Below are 8 crystals that contain indium with their transverse speed of sound, estimated Vickers hardness, minimum direct gap and volume per atom, as calculated using VASP with r2SCAN.

| crystal | transverse speed of sound (km/s) | estimated Vickers hardness (GPa) | minimum direct gap (eV) | volume per atom (Å³) |
|---|---|---|---|---|
| InB3N4 (P-43m) | 5.3 | 22.2 | 3.9 | 8.07 |
| AlIn3N4 (Pm) | 3.3 | 10.4 | 0.7 | 14.18 |
| InBSbP (R3m) | 3.1 | 7.5 | 0.8 | 21.92 |
| AlIn3SbP3 (Amm2) | 2.7 | 5.1 | 0.7 | 26.52 |
| In4AsP3 (Pm) | 2.6 | 4.9 | 0.8 | 26.39 |
| GaIn5As6 (P31m) | 2.4 | 4.7 | 0.2 | 27.45 |
| In4SbAsP2 (P-42m) | 2.4 | 4.4 | 0.2 | 28.64 |
| AlIn2Sb3 (C222_1) | 2.2 | 3.9 | 0.7 | 33.16 |

Where transverse speed of sound is higher, estimated Vickers hardness is usually higher too. The highest transverse speed of sound in the table belongs to InB3N4 (5.3 km/s), the lowest to AlIn2Sb3 (2.2 km/s). Splitting the table, the 3 crystals that contain arsenic average 2.5 km/s in transverse speed of sound, while the remaining ones average 3.3 km/s.